A table of ionisation energy, minimum direct gap and electron affinity for films that contain sulfur

The table below collects the ionisation energy, minimum direct gap and electron affinity for 6 films that contain sulfur, computed with MS0 in VASP 6.6.1. For the structures, we used ones already relaxed with HSE06, a separate method from the one used here.

```
crystal,crystal structure,film,ionisation energy (eV),minimum direct gap (eV),electron affinity (eV)
YS2(010),C2/m,8.5 Å,5.232,2.502,2.74
Mg2CdSeS2(010),Cmc2_1,3.6 Å,6.356,3.608,2.78
InAg2BS4(100),I-4,13.9 Å,5.308,1.719,3.65
BeAg2SnS4(100),I-4,14.1 Å,5.499,1.790,3.75
Ga4CdSb4S(11-20),R3m,8.6 Å,4.877,1.234,3.89
Ag3AsS4(100),Pmn2_1,15.5 Å,5.837,1.432,4.41
```

Of all the crystals here, Mg2CdSeS2(010) gives the largest minimum direct gap, 3.608 eV, and Ga4CdSb4S(11-20) the smallest minimum direct gap, 1.234 eV. On the whole, minimum direct gap and electron affinity pull in opposite directions, in the sense that crystals whose minimum direct gap is larger mostly have a smaller electron affinity. Not every pair fits. With 3.608 eV, Mg2CdSeS2(010) has a larger minimum direct gap than YS2(010) (2.502 eV), and still its electron affinity of 2.78 eV is larger than that of YS2(010), 2.74 eV.